We calculated the degree of spin polarisation near the Fermi level and maximum atomic spin moment of 10 crystals that contain iron. The method was AM05, and the program was SIESTA. The results fill the table below. These calculations start from structures that were already relaxed with PBEsol. The mean atomic mass is bookkeeping. It follows from the formula of each crystal.

| crystal | structure | mean atomic mass (u) | degree of spin polarisation (%) | max. spin moment of an atom (μB) |
|---|---|---|---|---|
| Li2FeCoO4 | I-4m2 | 24 | 51.1 | 2.538 |
| Fe4CoO5 | I4/mmm | 36 | 93.2 | 3.687 |
| Fe4Ni | C2/m | 56 | 22.1 | 2.422 |
| Fe3CoNiPd | Amm2 | 65 | 54.8 | 2.716 |
| Fe2PI | R-3m | 67 | 47.1 | 1.019 |
| ZrFe2 | cubic Laves | 68 | 15.6 | 1.702 |
| AlFeCu3Pd3 | P-4m2 | 74 | 61.3 | 3.081 |
| Fe2Ni5Pt | P4/mmm | 75 | 59.8 | 2.960 |
| Fe5Ni2Pt3 | P4/mmm | 98 | 49.6 | 2.784 |
| Fe3Pd4Pt | Pmmm | 99 | 63.1 | 3.089 |

Sort the crystals by degree of spin polarisation near the Fermi level, and the maximum atomic spin moment mostly climbs along with it. The tendency does not hold for Li2FeCoO4 and Fe5Ni2Pt3. With 51.1 % against 49.6 %, Li2FeCoO4 has the higher degree of spin polarisation near the Fermi level, but with 2.538 μB against 2.784 μB, its maximum atomic spin moment is smaller. At the top for degree of spin polarisation near the Fermi level stands Fe4CoO5, with 93.2 %. At the bottom stands ZrFe2, with 15.6 %. The 3 crystals that contain cobalt have a mean degree of spin polarisation near the Fermi level of 66.4 %. The others average 45.5 %.